I calculated the formation energy and band gap of 9 crystals of space group P31m that contain phosphorus with r2SCAN, using GPAW, and the values are collected in the table below. The column with the mean atomic mass is taken from the formula, not from the calculations.

```
crystal	formation energy (eV/atom)	band gap (eV)	mean atomic mass (u)
Zn3Si2GeP6	-0.238	0.0	42.6
Mg3Si2GeP6	-0.291	0.0	32.3
Al3B3Sb2PN3	-0.454	0.0	35.8
Zn6P3I2Br	-0.480	0.9	68.2
Zn6P3IBr2	-0.514	0.6	64.3
Al3B3SbP2N3	-0.660	0.9	28.3
Al6As3PN2	-0.683	0.2	37.1
Al6As3P2N	-0.706	1.3	38.6
Ca6P3Br2Cl	-1.827	2.3	44.1
```

As far as I can see, band gap tends to drop as formation energy rises in this set. Compare Zn6P3I2Br with Al6As3PN2. The formation energy of Zn6P3I2Br is -0.480 eV/atom, that of Al6As3PN2 -0.683 eV/atom, but the band gap of Zn6P3I2Br, 0.9 eV, is larger than that of Al6As3PN2, 0.2 eV. I averaged the band gap separately: 1.3 eV for the 3 crystals that contain bromine, and 0.4 eV for the rest.